# Defect formation energy, maximum shift of a host atom and outward shift of the neighbours of point defects in crystals that contain tellurium

LDA calculations in CP2K 2026.2 supply the defect formation energy, maximum shift of a host atom and outward shift of the neighbours for the 8 point defects in crystals that contain tellurium of this table.

\begin{tabular}{lrrrrr}
\hline
crystal & crystal structure & defect & defect formation energy (eV) & max. shift of a host atom (Å) & mean outward shift of neighbours (Å) \\
\hline
CdTe & I-4m2 & Te vacancy, +0.75\% biaxial strain in the (001) plane, cell of 31 atoms & 2.7 & 0.893 & -0.134 \\
Cd3HgTe2Se2 & P3m1 & Te vacancy (next to 1 Cd and 3 Hg), cell of 31 atoms & 2.0 & 0.762 & -0.402 \\
Cd4Te3Se & R3m & Cd vacancy (site 1 of 2), −3\% biaxial strain in the (111) plane, cell of 31 atoms & 1.6 & 0.390 & -0.344 \\
SnBi4Te7 & P-3m1 & Te-on-Bi antisite (site 2 of 2), cell of 36 atoms & 1.1 & 0.061 & -0.014 \\
GaGe3BiTe6 & R3m & Ge vacancy (site 2 of 3), cell of 32 atoms & 1.0 & 0.203 & -0.043 \\
Ge4Sb2Te7 & R-3m & Te-on-Sb antisite, cell of 52 atoms & 0.9 & 0.144 & 0.031 \\
GeBi2Sb2Te7 & P3m1 & Sb-on-Bi antisite (site 1 of 2), cell of 36 atoms & 0.2 & 0.060 & -0.047 \\
Pb4Te3Se & R-3m & Se-on-Te antisite (site 2 of 2), cell of 32 atoms & -0.2 & 0.104 & -0.099 \\
\hline
\end{tabular}

At 0.893 Å, the maximum shift of a host atom of the Te vacancy in CdTe is the largest in the table. That of the Sb-on-Bi antisite in GeBi2Sb2Te7, at 0.060 Å, is the smallest. Where the defect formation energy is higher, the maximum shift of a host atom is usually larger as well. One exception is the Te-on-Bi antisite in SnBi4Te7. It has a higher defect formation energy than the Te-on-Sb antisite in Ge4Sb2Te7, 1.1 eV against 0.9 eV, but a smaller maximum shift of a host atom, 0.061 Å against 0.144 Å. Averaged over the 3 crystals that contain cadmium, the maximum shift of a host atom is 0.682 Å, against 0.114 Å for the rest. Defect energies are given for neutral defects, with atoms exchanged with the pure elements.